I used GPAW with PBE0@PBE to calculate the minimum direct gaps of 9 crystals of two elements, and the table lists the results. The crystal structures were relaxed beforehand with a different method, PBEsol. Unlike the other columns, the mean atomic mass was not calculated but derived from the formula of each crystal.

| crystal | minimum direct gap (eV) | mean atomic mass (u) |
|---|---|---|
| BeO (wurtzite) | 10.2 | 12.5 |
| SiO2 (Ima2) | 8.5 | 20.0 |
| Mg3P2 (P-3m1) | 3.2 | 27.0 |
| Li2Se (antifluorite) | 5.1 | 31.0 |
| Nb2O5 (I4/mmm) | 3.6 | 38.0 |
| Sr2Si (Pnma) | 1.4 | 67.8 |
| BaCl2 (P-62m) | 6.6 | 69.4 |
| RuSe2 (Pa-3) | 1.8 | 86.3 |
| ZnSb (Pbca) | 1.5 | 93.6 |

Crystals with a higher mean atomic mass mostly have a smaller minimum direct gap. The tendency does not hold for BaCl2 and Mg3P2. The mean atomic mass is 69.4 u for BaCl2 and 27.0 u for Mg3P2, so it is higher for BaCl2, whereas the minimum direct gap of BaCl2 (6.6 eV) is larger than that of Mg3P2 (3.2 eV). Of the crystals in the table, 3 contain oxygen. Their mean minimum direct gap is 7.4 eV, compared with 3.3 eV for the remaining ones.